### Results for crystals of space group Cmmm: density and volume per atom

We calculated the density and volume per atom of 9 crystals of space group Cmmm with PET-OMat-S, using UPET, and collect the values below.

| crystal | density (g/cm³) | volume per atom (Å³) |
|---|---|---|
| VIr | 14.586 | 13.84 |
| ZrHf2VN4 | 10.318 | 11.17 |
| In3Ni2Au | 9.456 | 19.28 |
| TaBrN | 8.700 | 17.49 |
| In3Ni2Ag | 8.153 | 19.34 |
| In3Ni2Cu | 8.098 | 17.96 |
| HfTi3N4 | 7.705 | 10.19 |
| MnNiF4 | 4.157 | 12.62 |
| Na6ICl5 | 2.412 | 25.36 |

The volume per atom is largest for Na6ICl5 at 25.36 Å³ and smallest for HfTi3N4 at 10.19 Å³. Knowing the density of a crystal here says little about its volume per atom. Mean atomic mass in u, divided by volume per atom in Å³ and multiplied by 1.6605, gives the density in g/cm³. Crystals that contain nitrogen (3 in the table) reach a mean volume per atom of 12.95 Å³, compared with 18.07 Å³ for the rest. Along In3Ni2Cu 17.96 Å³, In3Ni2Ag 19.34 Å³, In3Ni2Au 19.28 Å³, where a single element moves down its group, the volume per atom shows no steady trend.